Here are 7 crystals of space group P3m1 that contain sulfur. For each I give the lattice parameter a, birefringence and electronic permittivity as I calculated them at the r2SCAN level with the unnamed plane-wave code.

| crystal | a (Å) | birefringence, extraordinary less ordinary index | electronic relative permittivity |
|---|---|---|---|
| ZnS | 3.81 | 0.0067 | 5.4 |
| MgS | 4.01 | 0.0049 | 3.8 |
| Zn2BeSe2S | 3.83 | 0.0095 | 5.8 |
| Zn7CdS8 | 3.84 | 0.0229 | 5.5 |
| Mg8Se3S5 | 4.08 | 0.0033 | 4.0 |
| AlAgS2 | 3.52 | 0.1933 | 6.8 |
| La2HSeSF | 4.16 | -0.0054 | 6.2 |

The lattice parameter a ranges from 3.52 Å for AlAgS2 up to 4.16 Å for La2HSeSF. Where the lattice parameter a is larger, the birefringence is mostly lower. Compare Zn7CdS8 with ZnS. The lattice parameter a of Zn7CdS8 is 3.84 Å, that of ZnS 3.81 Å, but the birefringence of Zn7CdS8, 0.0229, is higher than that of ZnS, 0.0067. For the 3 crystals that contain selenium I get a mean lattice parameter a of 4.02 Å, against 3.79 Å for all the others.